Crystals of space group C222: computed maximum zone-centre phonon frequency without LO shift and minimum optical phonon frequency

For 9 crystals of space group C222, the maximum zone-centre phonon frequency without LO shift and minimum optical phonon frequency were calculated with PET-OMat-S using UPET. The values are given below.

```
crystal,"max. phonon at Γ, no LO shift (cm⁻¹)",min. optical phonon at Γ (cm⁻¹)
V2Zn5Al,281,79.91
WSi2O6,1043,49.12
NiCuSn8,174,44.26
NiAuSn8,166,38.44
NiAgSn8,167,34.03
Cr2MoPb6,126,-42.70
Ti2Al6Mo,344,-79.99
ZrGe2O6,960,-91.94
HfNb3O8,748,-241.04
```

When minimum optical phonon frequency is compared with maximum zone-centre phonon frequency without LO shift, no clear pattern is found for these crystals. The lowest minimum optical phonon frequency is obtained for HfNb3O8 (-241.04 cm⁻¹) and the highest minimum optical phonon frequency for V2Zn5Al (79.91 cm⁻¹).

A negative entry among the phonon frequencies should be read as an imaginary frequency, which means that the structure is unstable in this form.